The table lists 10 crystals that contain strontium. For each crystal it gives the elastic constant C11 and longitudinal speed of sound. All values were calculated with PBEsol in VASP.

| crystal | structure | C11 (GPa) | longitudinal speed of sound (km/s) |
|---|---|---|---|
| SrB6 | Pm-3m | 426.91 | 9.306 |
| BaSrNb2O6 | Fm-3m | 363.73 | 6.989 |
| Sr2NiMoO6 | Fm-3m | 261.17 | 6.648 |
| SrHf2PbO6 | Fm-3m | 364.69 | 5.861 |
| RbSrCO3F | P-6m2 | 88.65 | 4.710 |
| SrRh2 | cubic Laves | 175.72 | 4.587 |
| Sr2BrN | R-3m | 95.75 | 4.399 |
| SrWO4 | I4_1/a | 120.25 | 4.223 |
| SrLiIn3P4 | P-43m | 71.40 | 4.185 |
| SrSb | P-62m | 63.30 | 3.592 |

Crystals with a higher longitudinal speed of sound mostly have a higher elastic constant C11 as well. This is a tendency, not a strict rule. RbSrCO3F and SrWO4 go against this tendency. RbSrCO3F has the higher longitudinal speed of sound, 4.710 km/s against 4.223 km/s. Yet its elastic constant C11 is lower, 88.65 GPa against 120.25 GPa.